# Calculated maximum zone-centre phonon frequency without LO shift and product of resistivity and mean free path for crystals of space group P3m1

The table lists the maximum zone-centre phonon frequency without LO shift and product of resistivity and mean free path of 10 crystals of space group P3m1. All values were calculated with r2SCAN in the unnamed code.

| crystal | max. phonon at Γ, no LO shift (cm⁻¹) | resistivity × mean free path (×10⁻¹⁶ Ω m²) |
|---|---|---|
| TiWC | 677.3 | 52.381 |
| AuPdSnSb | 179.0 | 11.996 |
| TiMoN | 583.6 | 10.926 |
| CuPdSnSb | 216.1 | 10.612 |
| WMoN2 | 724.5 | 9.074 |
| CuAuPd2 | 231.3 | 9.069 |
| Cu2AuSn | 215.5 | 8.458 |
| TiNbC | 611.7 | 8.342 |
| TaWN | 525.5 | 6.469 |
| AgRhIr2 | 217.7 | 6.008 |

The product of resistivity and mean free path is largest for TiWC and smallest for AgRhIr2. The values are 52.381 ×10⁻¹⁶ Ω m² and 6.008 ×10⁻¹⁶ Ω m². The maximum zone-centre phonon frequency without LO shift does not follow the product of resistivity and mean free path in any clear way in these data.